Calculated band gap and mean nearest-neighbour distance for films that contain oxygen

Below you'll find the band gap and mean nearest-neighbour distance of 7 films that contain oxygen. Everything was calculated in CP2K 2026.2 at the PBEsol level.

```
crystal        crystal structure                    film  band gap (eV)  mean nearest-neighbour distance (Å)
Sn3Se2O4(001)                  –  8 Å, Se at the surface            0.6                                 2.19
CdO(11-20)              wurtzite                   5.5 Å            0.9                                 2.14
HfO2(001)                 rutile                   4.8 Å            2.6                                 1.97
Ta2O5(010)                  Cmmm                   6.6 Å            1.9                                 1.91
ZnO(110)                P4_2/mnm                   5.9 Å            1.6                                 1.88
ZrTiO4(001)                 P2_1                   5.1 Å            2.8                                 1.88
Al2O3(0001)                 R-3c                  10.8 Å            4.9                                 1.82
```

Band gap and mean nearest-neighbour distance mostly pull in opposite directions in this table. One exception is HfO2(001) against ZnO(110): HfO2(001) has the larger band gap (2.6 eV versus 1.6 eV), but its mean nearest-neighbour distance is larger, 1.97 Å versus 1.88 Å. Of all the crystals listed, Al2O3(0001) comes out with the largest band gap, 4.9 eV, while Sn3Se2O4(001) has the smallest, 0.6 eV.